This table gives the maximum shift of a host atom and gap between filled and empty levels of 7 selenium vacancies. All values were calculated with PBE using GPAW.

```
crystal,crystal structure,defect,max. shift of a host atom (Å),gap between filled and empty levels (eV)
ZnCd5Se5S,Pm,"Se vacancy (site 4 of 5), cell of 23 atoms",0.72,0.8
Zn2SeS,C222,"Se vacancy, +0.75% biaxial strain in the (110) plane, cell of 31 atoms",0.70,1.6
GeSeS,–,"Se vacancy, sheet, cell of 35 atoms",0.29,0.0
BiSb3Te4Se2,–,"Se vacancy (next to 1 Bi and 5 Sb), sheet, cell of 19 atoms",0.30,0.3
GeSb2Te2Se2,–,"Se vacancy (6-fold site), sheet, cell of 27 atoms",0.16,0.3
GaSe,–,"Se vacancy, sheet, cell of 35 atoms",0.32,0.8
LiGaSe2,R3m,"Se vacancy (next to 1 Ga and 3 Li), cell of 27 atoms",0.54,0.7
```

Crystals with a larger gap between filled and empty levels tend to have a larger maximum shift of a host atom as well, although the trend is not without exceptions. This does not hold for the Se vacancy in Zn2SeS and the Se vacancy in ZnCd5Se5S. Although the gap between filled and empty levels of the Se vacancy in Zn2SeS is larger (1.6 eV compared with 0.8 eV), its maximum shift of a host atom of 0.70 Å is smaller than the 0.72 Å of the Se vacancy in ZnCd5Se5S. The smallest gap between filled and empty levels in this set is that of the Se vacancy in GeSeS (0.0 eV), and the largest is that of the Se vacancy in Zn2SeS (1.6 eV).